For 7 films that contain magnesium, the maximum atomic spin moment and work function were calculated with PBEsol using the unnamed plane-wave code, and the values are given below.

| crystal | crystal structure | film | max. spin moment of an atom (μB) | work function (eV) |
|---|---|---|---|---|
| MgZnCuO3(11-20) | P3m1 | 6.4 Å | 0.545 | 4.979 |
| Mg4NiO5(100) | C2/m | 12.8 Å | 1.548 | 4.159 |
| Mg4VO5(001) | I4/m | 8.5 Å | 2.261 | 1.796 |
| Mg3CoO4(110) | – | 12 Å, Co at the surface | 2.317 | 4.811 |
| MgMnGe(100) | P4/nmm | 7.7 Å | 2.647 | 4.278 |
| Mg3Fe3H2F10(100) | – | 10 Å, H at the surface | 3.459 | 4.844 |
| GdMgGa(10-10) | P-62m | 18.8 Å | 7.051 | 3.191 |

The largest maximum atomic spin moment in the table is found for GdMgGa(10-10) (7.051 μB), the smallest for MgZnCuO3(11-20) (0.545 μB). Across these crystals, the work function gives no clear indication of the maximum atomic spin moment. The mean maximum atomic spin moment is 1.668 μB for the 4 crystals that contain oxygen and 4.386 μB for all others.